Work function, density of states near the Fermi level and surface energy of films that contain rhenium

The work function, density of states near the Fermi level and surface energy of 10 films that contain rhenium were calculated with r2SCAN in VASP, and the results are collected in the following table.

```
crystal         crystal structure    film  work function (eV)  DOS within 0.2 eV of the Fermi level (states/eV per atom)  surface energy (J/m²)
RuRe3(100)                   Imm2   5.5 Å               4.729                                                      0.884                    3.5
ReW2(001)                    Fmmm  19.9 Å               4.996                                                      0.800                    3.6
ThReB4(010)                  Cmmm   4.8 Å               3.266                                                      0.774                    2.5
ReW3(010)                    Immm   6.6 Å               4.909                                                      0.734                    3.4
UReB4(010)                   Cmmm   9.3 Å               3.129                                                      0.617                    2.8
HfReSi(10-10)               P-62m   6.0 Å               4.251                                                      0.579                    3.0
ReTe2(001)                   Pa-3   6.5 Å               4.090                                                      0.554                    0.3
AlRe2B2(110)                 Cmmm   8.8 Å               4.820                                                      0.535                    3.0
MgReN2(11-20)            P6_3/mmc   4.3 Å               4.056                                                      0.429                    1.9
ReMoTe2S2(110)               Imm2  15.0 Å               4.677                                                      0.310                    0.5
```

The work function ranges from 3.129 eV for UReB4(010) to 4.996 eV for ReW2(001). Surface energy and work function are positively correlated in this set: crystals whose surface energy is higher mostly have a larger work function. Compared with ReTe2(001), UReB4(010) combines a higher surface energy (2.8 J/m² versus 0.3 J/m²) with a smaller work function (3.129 eV versus 4.090 eV), contrary to the tendency stated above. A further deviation concerns ThReB4(010). Its surface energy is higher than that of ReMoTe2S2(110) (2.5 J/m² against 0.5 J/m²), but its work function is nevertheless smaller, at 3.266 eV compared with 4.677 eV for ReMoTe2S2(110). The mean work function is 3.738 eV for the 3 crystals that contain boron and 4.530 eV for all other crystals in the table.